The maximum atomic spin moment and gap between filled and empty levels of point defects in crystals that contain hafnium

This table contains 15 point defects in crystals that contain hafnium together with their maximum atomic spin moment and gap between filled and empty levels. None of the values were taken from elsewhere, since I calculated all of them with r2SCAN in VASP 6.6.1.

```
crystal,crystal structure,defect,max. spin moment of an atom (μB),gap between filled and empty levels (eV)
HfGeO4,Cmmm,"Ge vacancy, cell of 23 atoms",0.945,0.58
Hf2SiGeO8,I-4,"Nb-doped, cell of 24 atoms",0.803,1.60
Zr3HfO8,P-4m2,16.7% Ta,0.701,0.11
HfSn3O8,P2/m,12.5% N,0.622,1.39
ZrHfO4,Pc,6.25% N,0.510,1.19
HfSiO4,I4_1/amd,"Na-doped, cell of 36 atoms",0.429,0.00
Hf3Ti3N4O6,Amm2,"P-doped, cell of 48 atoms",0.368,0.72
HfSnS4,Imma,"P-doped, cell of 24 atoms",0.342,0.73
RbHf2GaO6,P4/mmm,"Ga-on-Hf antisite, cell of 30 atoms",0.302,0.02
HfS2,I-42d,25% Al,0.297,0.94
ZrHfTi2O8,Cm,"Al-doped, cell of 36 atoms",0.234,0.12
HfTiO4,P2_12_12,"Ga-doped, cell of 24 atoms",0.203,0.00
ZrHf3O8,Amm2,"Sc-doped, cell of 24 atoms",0.171,0.00
HfSiC2,P3m1,"N-doped, cell of 32 atoms",0.096,0.00
Hf2NiPtGe2,P-4m2,"Pt-on-Hf antisite, cell of 24 atoms",0.000,0.00
```

In general I found that a larger gap between filled and empty levels goes together with a larger maximum atomic spin moment, but not in every case. For HfS2 with 25% Al and Zr3HfO8 with 16.7% Ta, the relation is reversed. The gap between filled and empty levels of HfS2 with 25% Al is larger (0.94 eV against 0.11 eV), but its maximum atomic spin moment is smaller (0.297 μB against 0.701 μB).